# Defect formation energy and gap between filled and empty levels of point defects in crystals that contain silicon

Below are 11 point defects in crystals that contain silicon with their defect formation energy and gap between filled and empty levels, all computed at the PBEsol level using VASP.

| crystal | crystal structure | defect | defect formation energy (eV) | gap between filled and empty levels (eV) |
|---|---|---|---|---|
| Si | diamond | O interstitial, cell of 33 atoms | -2.57 | 0.434 |
| Si5Ge3 | Cm | Ge-on-Si antisite (site 1 of 5), cell of 32 atoms | -0.02 | 0.448 |
| Si2Ge9Sn | P3m1 | Sn-on-Si antisite (site 1 of 2), cell of 36 atoms | 0.00 | 0.000 |
| SiGe2 | Imma | Li interstitial, cell of 31 atoms | 0.10 | 0.000 |
| Si2GeSn3N8 | Pm | N vacancy (site 8 of 8), cell of 27 atoms | 1.00 | 0.000 |
| ZrBeSi | P6_3/mmc | Be-on-Si antisite, cell of 24 atoms | 1.53 | 0.000 |
| SiGe3Sn2N8 | Cm | N vacancy (site 5 of 6), cell of 27 atoms | 1.97 | 0.000 |
| SiGe2SnO8 | C2/m | O interstitial, cell of 37 atoms | 2.48 | 2.077 |
| HfSiGeSnO8 | I-4m2 | O vacancy (2-fold site), cell of 23 atoms | 5.57 | 0.581 |
| HfSiO4 | I4_1/amd | O vacancy, cell of 35 atoms | 5.84 | 3.111 |
| Si4SnC5 | Cm | Sn interstitial, cell of 31 atoms | 11.66 | 0.000 |

Of all entries, the Sn interstitial in Si4SnC5 has the highest defect formation energy, at 11.66 eV, and the O interstitial in Si the lowest, at -2.57 eV. In this table, gap between filled and empty levels and defect formation energy show no clear relation.

The defects are neutral, and their energies are for atoms exchanged with the pure elements.